### Films with (11-20) faces that contain molybdenum: work function, mean nearest-neighbour distance and density of states near the Fermi level

We look at 9 films with (11-20) faces that contain molybdenum. Their work function, mean nearest-neighbour distance and density of states near the Fermi level were calculated with PBEsol. The code was GPAW.

```
crystal          crystal structure                    film  work function (eV)  mean nearest-neighbour distance (Å)  DOS within 0.2 eV of the Fermi level (states/eV per atom)
TaNb3Mo2(11-20)              P-3m1                   6.8 Å               4.694                                2.733                                                        1.0
IrMo(11-20)                WC type                   9.6 Å               4.594                                2.622                                                        1.0
OsMo(11-20)                WC type                   8.3 Å               4.402                                2.568                                                        0.8
WMoC2(11-20)                 P-6m2                   8.7 Å               4.553                                2.118                                                        0.4
TiMoC2(11-20)                 R-3m                   4.5 Å               4.230                                2.080                                                        0.4
WMoC(11-20)                   P3m1                   7.6 Å               4.214                                2.059                                                        0.7
LiMoC2(11-20)                 R-3m                   9.2 Å               4.586                                2.003                                                        0.4
Ta2MoB6(11-20)                   –  9 Å, Mo at the surface               5.343                                1.972                                                        0.5
NbMoB4(11-20)               P6/mmm                   4.6 Å               5.090                                1.952                                                        0.2
```

Sort the crystals by density of states near the Fermi level. The mean nearest-neighbour distance then mostly rises along the list. So a higher density of states near the Fermi level tends to go with a larger mean nearest-neighbour distance. The tendency does not hold for WMoC(11-20) and WMoC2(11-20). The density of states near the Fermi level is 0.7 states/eV per atom for WMoC(11-20) and 0.4 states/eV per atom for WMoC2(11-20). The mean nearest-neighbour distance is 2.059 Å for WMoC(11-20) and 2.118 Å for WMoC2(11-20), so smaller for WMoC(11-20).